Calculations with r2SCAN+rVV10 in VASP 6.6.1 gave the minimum direct gap and effective electron mass of the 8 crystals that contain nitrogen shown below. Prior to the calculations, each structure was relaxed using PBE+D3(BJ). Mean atomic masses are taken from the formulas, not from the calculations.

\begin{tabular}{lrrr}
\hline
crystal & minimum direct gap (eV) & electron mass (mₑ) & mean atomic mass (u) \\
\hline
Al2PN (P-6m2) & 1.0 & 0.2 & 25 \\
ZnSiN2 (R3m) & 1.1 & 0.2 & 30 \\
Al2InBN4 (Cm) & 2.0 & 0.3 & 29 \\
GaB5Sb3N3 (C2) & 1.0 & 0.5 & 44 \\
AlIn2B3N6 (P-6) & 2.4 & 0.6 & 31 \\
ZrHfI2N2 (R3m) & 2.3 & 0.9 & 92 \\
Hf2BrN2Cl (R3m) & 2.8 & 0.9 & 83 \\
Al2BAsN4 (Cm) & 2.1 & 1.1 & 24 \\
\hline
\end{tabular}

Crystals with a larger effective electron mass tend to have a larger minimum direct gap as well. Compare Al2BAsN4 and AlIn2B3N6. The effective electron mass is larger for Al2BAsN4 (1.1 mₑ) than for AlIn2B3N6 (0.6 mₑ), while the minimum direct gap is smaller for Al2BAsN4 (2.1 eV) than for AlIn2B3N6 (2.4 eV).